For 17 films with (11-20) faces, the electron affinity and surface energy were calculated with PBEsol, using VASP. The results are collected in the following table.

```
crystal,crystal structure,film,electron affinity (eV),surface energy (J/m²)
CaHgI2F2(11-20),R-3m,3.9 Å,3.767,0.091
AgBiS2(11-20),R-3m,8.3 Å,3.493,0.239
Cd2PCl(11-20),P3m1,6.4 Å,4.264,0.266
Zn3HgS4(11-20),P3m1,3.9 Å,3.646,0.298
GeSnPCl(11-20),R3m,7.8 Å,4.231,0.356
Na4HgP2(11-20),R-3m,7.5 Å,3.044,0.422
Ga3SbAs2(11-20),P3m1,4.1 Å,3.831,0.488
YH2Cl(11-20),P6/mmm,7.6 Å,3.501,0.553
Al3Ga2Sb2As3(11-20),R3m,8.3 Å,4.204,0.598
CdGeN2(11-20),P3m1,9.8 Å,4.895,0.613
Al2GaSbAs2(11-20),P3m1,6.2 Å,4.989,0.687
Al2AsP(11-20),P3m1,9.8 Å,3.993,0.799
La3YO6(11-20),P3m1,3.8 Å,1.410,0.960
ZnSiN2(11-20),R3m,6.1 Å,4.248,1.273
Al2CO(11-20),R3m,9.7 Å,4.847,1.442
Y2O3(11-20),P-3m1,5.5 Å,1.640,1.627
YAlInN3(11-20),P3m1,9.7 Å,3.291,1.702
```

In this table, knowing the surface energy of a crystal said little about its electron affinity. Among the crystals of the table, YAlInN3(11-20) had the highest surface energy, at 1.702 J/m², and CaHgI2F2(11-20) the lowest, at 0.091 J/m². The 3 crystals that contain oxygen had a mean surface energy of 1.343 J/m², the others one of 0.599 J/m².